# Calculated Young's modulus, transverse speed of sound and formation energy of crystals of space group Pmm2

For this exercise I calculated the Young's modulus, transverse speed of sound and formation energy of 7 crystals of space group Pmm2 with MACE-MPA-0, running MACE, and collected the results in the table below. The mean atomic mass in the table is not a result of the calculations. It follows from the formula alone.

```
crystal     mean atomic mass (u)  Young's modulus (GPa)  transverse speed of sound (km/s)  formation energy (eV/atom)
NiCuAg4Sb2                   100                   42.8                             1.282                       0.088
Cu3Ir                         96                  150.4                             2.107                       0.088
TaNbSiC                       78                  129.6                             2.305                      −0.205
Zn5Pt3                       114                  102.3                             1.703                      −0.387
CaCdAsI                       89                   13.2                             1.105                      −0.785
HfSi2GeO8                     36                  334.9                             4.591                      −2.647
BaHf2PbO6                     80                  202.4                             2.969                      −3.128
```

I see a tendency for Young's modulus and transverse speed of sound to go up together, with some exceptions. There are exceptions, such as Cu3Ir and TaNbSiC: Cu3Ir has the higher Young's modulus (150.4 GPa against 129.6 GPa), yet its transverse speed of sound is lower (2.107 km/s against 2.305 km/s). The highest transverse speed of sound in the table belongs to HfSi2GeO8 (4.591 km/s), the lowest to CaCdAsI (1.105 km/s).